For 6 films that contain selenium I calculated band gap, electron affinity and mean nearest-neighbour distance with PBEsol+D3. The runs were done in SIESTA 5.4.2, and the results are in the table.

| crystal | crystal structure | film | band gap (eV) | electron affinity (eV) | mean nearest-neighbour distance (Å) |
|---|---|---|---|---|---|
| Zn2TeSe(10-10) | – | 7 Å, Se at the surface | 2.150 | 3.65 | 2.4588 |
| Zn3Te2Se(11-20) | P3m1 | 8.5 Å | 1.941 | 3.49 | 2.5197 |
| Hg5TeSe4(100) | I-4m2 | 4.4 Å | 1.331 | 3.96 | 2.6272 |
| GaCuSe2(110) | I-42d | 4.0 Å | 1.971 | 3.53 | 2.3700 |
| Li2Se(111) | antifluorite | 6.9 Å | 3.557 | 0.99 | 2.5206 |
| MgZnSe2(11-20) | R3m | 6.1 Å | 2.463 | 3.26 | 2.4519 |

Electron affinity ranges from 0.99 eV for Li2Se(111) to 3.96 eV for Hg5TeSe4(100). There is an inverse tendency between band gap and electron affinity. Where the band gap is larger, the electron affinity is mostly smaller. The tendency breaks for Zn2TeSe(10-10) and Zn3Te2Se(11-20). Although the band gap of Zn2TeSe(10-10) (2.150 eV) is larger than that of Zn3Te2Se(11-20) (1.941 eV), the electron affinity of Zn2TeSe(10-10) (3.65 eV) is larger than that of Zn3Te2Se(11-20) (3.49 eV). Splitting the table, the 3 crystals that contain tellurium average 3.70 eV in electron affinity, against 2.59 eV for all others.